## Computed change in volume per atom, density of states near the Fermi level and distance to the site's neighbours for a set of point defects in crystals that contain silicon

Using VASP with PBEsol, I calculated the change in volume per atom, density of states near the Fermi level and distance to the site's neighbours of 13 point defects in crystals that contain silicon, and these are the values.

| crystal | crystal structure | defect | change in volume (%) | DOS within 0.4 eV of the Fermi level (states/eV per atom) | mean distance to neighbours (Å) |
|---|---|---|---|---|---|
| YNi2Si2 | I4/mmm | In-doped, cell of 25 atoms | 3.34 | 0.58 | 2.536 |
| NbSiC2 | P-4m2 | N-doped, cell of 32 atoms | −1.08 | 0.50 | 1.985 |
| NiSi | P2_13 | 6.25% Au | 3.06 | 0.39 | 2.558 |
| Zr3Ru2WSi3 | Amm2 | 11.1% Hf | −0.26 | 0.38 | 2.857 |
| CoNi2PtSi4 | Pm | 25% Ga | 2.47 | 0.38 | 2.495 |
| WSiC2 | R3m | B-doped, cell of 28 atoms | −0.94 | 0.36 | 1.885 |
| TaIrSi | Pnma | Pt-doped, cell of 24 atoms | 0.24 | 0.33 | 2.437 |
| TaSi2 | P6_422 | 5.56% Ge | 0.57 | 0.31 | 2.858 |
| PdPt3Si3Ge | Pm | 8.33% As, +1.5% biaxial strain in the (100) plane | 0.58 | 0.30 | 2.667 |
| TaSiC2 | P3m1 | 25% P | 12.06 | 0.25 | 2.276 |
| ZrCuSiAs | P4/nmm | Ta-doped, cell of 32 atoms | −0.81 | 0.23 | 2.707 |
| Si4SnC | P3m1 | B-doped, −1.6% biaxial strain in the (0001) plane, cell of 24 atoms | 0.70 | 0.22 | 2.145 |
| WSi2 | I4/mmm | Mo-doped, −0.5% biaxial strain in the (001) plane, cell of 27 atoms | −0.01 | 0.13 | 2.602 |

There is no clear pattern connecting the density of states near the Fermi level with the distance to the site's neighbours in these data.